For 11 crystals of space group Cc that contain selenium, the mean nearest-neighbour distance, density, longitudinal speed of sound and shear modulus were calculated with PET-OMat-S, using UPET 0.3.1, and are collected in the following table.

```
crystal    mean nearest-neighbour distance (Å)  density (g/cm³)  longitudinal speed of sound (km/s)  shear modulus (GPa)
Cs5KZnSe4                               3.1019              4.0                                2.48                  7.3
ScAgSeS                                 2.5160              4.2                                3.86                  8.5
Na3BSe2S                                2.3219              2.7                                3.16                  9.5
AlGaSe3                                 2.3925              4.2                                3.09                 13.5
LiPSe2                                  2.3902              3.7                                3.17                 15.0
InAgSeS                                 2.5542              5.1                                3.62                 15.2
AlAgSeS                                 2.3836              4.4                                4.31                 18.4
MgZnTeSe                                2.5734              4.3                                3.97                 18.6
InCuSeS                                 2.3988              5.1                                4.16                 22.8
BeCd2Se3                                2.3961              5.2                                3.97                 22.9
GaCuSeS                                 2.3402              4.9                                4.71                 30.9
```

- Of all crystals listed, GaCuSeS has the highest shear modulus, at 30.9 GPa, and Cs5KZnSe4 the lowest, at 7.3 GPa.
- The longitudinal speed of sound and the shear modulus broadly rise together: the crystals with a higher longitudinal speed of sound mostly have a higher shear modulus.
- An exception is seen with AlAgSeS and BeCd2Se3: AlAgSeS has the higher longitudinal speed of sound (4.31 km/s against 3.97 km/s), yet its shear modulus (18.4 GPa) is lower than that of BeCd2Se3 (22.9 GPa).
- Another case of this kind is given by ScAgSeS and AlGaSe3. The longitudinal speed of sound of ScAgSeS is higher, at 3.86 km/s against 3.09 km/s, but the shear modulus of ScAgSeS is lower, with 8.5 GPa compared with 13.5 GPa for AlGaSe3.